We calculated the net spin moment per atom and mean nearest-neighbour distance of 6 crystals that contain bromine with PBE, using Quantum ESPRESSO, and the results are collected in the table. The mean atomic mass is not a calculated result. It follows directly from the formula.

| crystal | net moment per atom (μB) | mean atomic mass (u) | mean nearest-neighbour distance (Å) |
|---|---|---|---|
| FeBrCl (P4/nmm) | 1.3 | 57 | 2.775 |
| MnPBr (Pca2_1) | 0.3 | 55 | 2.355 |
| TiBrCl (P4/nmm) | 0.7 | 54 | 2.790 |
| Cs3CoBr5 (I4/mcm) | 0.3 | 95 | 2.981 |
| K2ReBr6 (Fm-3m) | 0.3 | 83 | 2.806 |
| Cs2MgTiBr6 (P-3m1) | 0.2 | 82 | 2.939 |

On the whole, crystals with a larger mean nearest-neighbour distance also have a higher mean atomic mass, though the pattern is not without exceptions. TiBrCl does not fit this tendency: its mean nearest-neighbour distance is larger than that of FeBrCl (2.790 Å against 2.775 Å), yet its mean atomic mass is lower (54 u against 57 u). With mean nearest-neighbour distances of 2.790 Å and 2.806 Å, TiBrCl and K2ReBr6 are nearly level, whereas their mean atomic masses of 54 u and 83 u are not. The largest mean nearest-neighbour distance in the table belongs to Cs3CoBr5, at 2.981 Å, and the smallest to MnPBr, at 2.355 Å.